We calculated the density of states near the Fermi level and work function of 11 films with (10-10) faces with LDA in SIESTA. The results are collected in the table. Before these calculations, all structures had been relaxed with r2SCAN.

```
crystal         crystal structure    film  DOS within 0.2 eV of the Fermi level (states/eV per atom)  work function (eV)
VMoN2(10-10)                P-3m1   4.8 Å                                                        0.6                 4.8
NiSe(10-10)             NiAs type  12.7 Å                                                        0.7                 5.2
ZrOs2(10-10)             P6_3/mmc   4.5 Å                                                        1.3                 3.6
CaCdPb(10-10)               P-62m  20.0 Å                                                        0.3                 2.8
MgZn2(10-10)             P6_3/mmc   4.5 Å                                                        0.3                 3.4
Sc2Al(10-10)             P6_3/mmc   4.2 Å                                                        1.5                 3.0
Ir3W(10-10)              P6_3/mmc   9.5 Å                                                        0.6                 5.1
Hf2TiC3(10-10)              P-3m1   5.5 Å                                                        0.5                 3.8
CaGa2(10-10)             P6_3/mmc   3.8 Å                                                        0.6                 3.2
HfTiN2(10-10)               P-3m1   3.6 Å                                                        0.5                 3.1
BaMg2(10-10)             P6_3/mmc  11.3 Å                                                        0.9                 1.3
```

Among these crystals, the work function is largest for NiSe(10-10), at 5.2 eV, and smallest for BaMg2(10-10), at 1.3 eV. No clear link between the density of states near the Fermi level and the work function is apparent in these data.